### Density and maximum zone-centre phonon frequency without LO shift in crystals of three elements

We use SevenNet to calculate, with SevenNet-0+D3(BJ), the density and maximum zone-centre phonon frequency without LO shift of 10 crystals of three elements. The table collects the results.

```json
[
  {"crystal": "Ga4SeS3", "structure": "Cm", "density (g/cm³)": 4.202, "max. phonon at Γ, no LO shift (cm⁻¹)": 324},
  {"crystal": "LiBiO3", "structure": "R-3c", "density (g/cm³)": 7.107, "max. phonon at Γ, no LO shift (cm⁻¹)": 600},
  {"crystal": "In2SeS", "structure": "R3m", "density (g/cm³)": 5.024, "max. phonon at Γ, no LO shift (cm⁻¹)": 270},
  {"crystal": "Ga3AlAs4", "structure": "P3m1", "density (g/cm³)": 4.856, "max. phonon at Γ, no LO shift (cm⁻¹)": 311},
  {"crystal": "BiSbTe3", "structure": "Cm", "density (g/cm³)": 7.304, "max. phonon at Γ, no LO shift (cm⁻¹)": 157},
  {"crystal": "YAlO3", "structure": "R3m", "density (g/cm³)": 4.303, "max. phonon at Γ, no LO shift (cm⁻¹)": 655},
  {"crystal": "AlGaO3", "structure": "R3c", "density (g/cm³)": 5.232, "max. phonon at Γ, no LO shift (cm⁻¹)": 704},
  {"crystal": "TaNbN2", "structure": "Imm2", "density (g/cm³)": 11.606, "max. phonon at Γ, no LO shift (cm⁻¹)": 563},
  {"crystal": "Al3Ga4As7", "structure": "P1", "density (g/cm³)": 4.592, "max. phonon at Γ, no LO shift (cm⁻¹)": 323},
  {"crystal": "GaInTe2", "structure": "R3m", "density (g/cm³)": 5.596, "max. phonon at Γ, no LO shift (cm⁻¹)": 223}
]
```

Across the table, the density and the maximum zone-centre phonon frequency without LO shift vary without a clear pattern between them. On average, the density is 4.896 g/cm³ for the 5 crystals that contain gallium and 7.069 g/cm³ for the others.